**Point defects in crystals that contain nitrogen, distance to the site's neighbours and change in volume per atom**

9 point defects in crystals that contain nitrogen, distance to the site's neighbours and change in volume per atom. All values calculated with PBEsol in the unnamed code.

```
crystal     crystal structure                                            defect  mean distance to neighbours (Å)  change in volume (%)
Al3Ga2InN6                 Pm                        As-doped, cell of 24 atoms                             2.30                  6.48
Zr2HfN3                 P-3m1                        Cl-doped, cell of 24 atoms                             2.50                  3.87
ZrHfCN                    R3m                                          12.5% Pb                             2.46                  2.25
SiN2                     Pa-3                        Ti-doped, cell of 48 atoms                             2.01                  1.88
Y2Sc2In3N7               Imm2                                           7.14% C                             2.34                  0.79
AlGa7N8                  P3m1                                          3.57% Mg                             2.03                  0.37
MoN                      Amm2  6.25% W, −3% biaxial strain in the (10-10) plane                             2.12                  0.06
Y3Sc4N7                  C2/m                        Mn-doped, cell of 42 atoms                             2.17                 −1.42
Ca2AuN                   Cmcm                                          6.25% Ti                             1.85                 −2.29
```

Distance to the site's neighbours: maximum 2.50 Å (Cl-doped Zr2HfN3), minimum 1.85 Å (Ca2AuN with 6.25% Ti). The table shows a tendency toward a larger change in volume per atom in crystals with a larger distance to the site's neighbours. Mn-doped Y3Sc4N7 and Ti-doped SiN2 depart from this. The distance to the site's neighbours of Mn-doped Y3Sc4N7 is larger (2.17 Å against 2.01 Å), but its change in volume per atom is smaller (−1.42 % against 1.88 %).